The density of states near the Fermi level, density and mean nearest-neighbour distance of 10 crystals that contain nitrogen are listed below. They were computed with Quantum ESPRESSO, using PBEsol.

```
crystal	structure	DOS within 0.2 eV of the Fermi level (states/eV per atom)	density (g/cm³)	mean nearest-neighbour distance (Å)
Cr3InN	Pm-3m	1.11	8.16	2.0951
TaNbCN	R-3m	0.29	11.51	2.1824
Hf4CN3	Cmmm	0.25	13.75	2.2548
Ti2N	CdI2 type	1.08	5.03	2.0712
B3AsN4	P-43m	0.29	4.44	1.6799
HfTiN2	C2/m	0.39	10.11	2.1405
ZrHf2NbN4	Cmmm	0.36	11.03	2.2361
TiMo3N4	P2/m	0.41	8.42	2.1362
ZrHf2WN4	P2/m	0.30	12.90	2.2152
ZrNb4N5	R-3m	0.43	8.25	2.1959
```

At the top of the range in density stands Hf4CN3, with 13.75 g/cm³. At the bottom stands B3AsN4, with 4.44 g/cm³. In most cases, a higher density goes with a larger mean nearest-neighbour distance. HfTiN2 does not fit the pattern when set beside ZrNb4N5. Its density is higher (10.11 g/cm³ against 8.25 g/cm³). Its mean nearest-neighbour distance is smaller (2.1405 Å against 2.1959 Å).